We computed the lattice parameter a, net spin moment per atom and density of 9 crystals with the Heusler structure at the PBEsol level in SIESTA, and the table gathers the values. The mean atomic mass is not produced by the calculations but is fixed by the formula.

| crystal | a (Å) | net moment per atom (μB) | density (g/cm³) | mean atomic mass (u) |
|---|---|---|---|---|
| InFeCo2 | 5.90 | 1.278 | 9.340 | 72 |
| MnGaPd2 | 6.12 | 1.026 | 9.800 | 84 |
| MnGaNi2 | 5.73 | 1.022 | 8.564 | 61 |
| MnNi2Sn | 5.99 | 1.004 | 8.993 | 73 |
| MnAlAu2 | 6.32 | 0.971 | 12.519 | 119 |
| FeRu2Si | 5.86 | 0.949 | 9.458 | 72 |
| MnAlCu2 | 5.86 | 0.868 | 6.897 | 52 |
| VNi2Sn | 5.99 | 0.203 | 8.877 | 72 |
| MnAlRu2 | 4.18 | 0.000 | 9.124 | 71 |

The mean atomic mass and the lattice parameter a largely go together in this set: a higher mean atomic mass usually comes with a larger lattice parameter a. One exception is given by MnAlRu2 and MnAlCu2: the mean atomic mass is higher for MnAlRu2 (71 u) than for MnAlCu2 (52 u), while the lattice parameter a is smaller for MnAlRu2 (4.18 Å) than for MnAlCu2 (5.86 Å). Of all the entries, MnAlAu2 reaches the largest lattice parameter a (6.32 Å), while MnAlRu2 has the smallest lattice parameter a (4.18 Å). For FeRu2Si and MnAlRu2 the mean atomic mass is nearly the same, 72 u and 71 u, whereas the lattice parameter a differs clearly: 5.86 Å for FeRu2Si and 4.18 Å for MnAlRu2.